# Change in volume per atom and distance to the site's neighbours calculated for point defects in crystals that contain germanium

Here the change in volume per atom and distance to the site's neighbours of 6 point defects in crystals that contain germanium are shown. Each value was calculated in GPAW 26.7.0, with SCAN as the method.

```
crystal    crystal structure                      defect  change in volume (%)  mean distance to neighbours (Å)
Co4Si3Ge                  R3                      25% Pt                  7.84                             2.62
Si4GeC3                P-43m                      25% Al                  1.80                             2.13
Si11Ge                 P-4m2                    9.09% Al                  2.29                             2.48
Si3Ge3Sn2               P3m1  Bi-doped, cell of 32 atoms                  1.16                             2.68
WMoSi3Ge                  Cm                      25% As                  0.20                             2.66
SiGe             zinc blende   C-doped, cell of 32 atoms                 −3.17                             2.09
```

For Bi-doped Si3Ge3Sn2, the distance to the site's neighbours is largest in the table, at 2.68 Å. For C-doped SiGe, it is smallest, at 2.09 Å. No clear relation between distance to the site's neighbours and change in volume per atom can be seen in this table.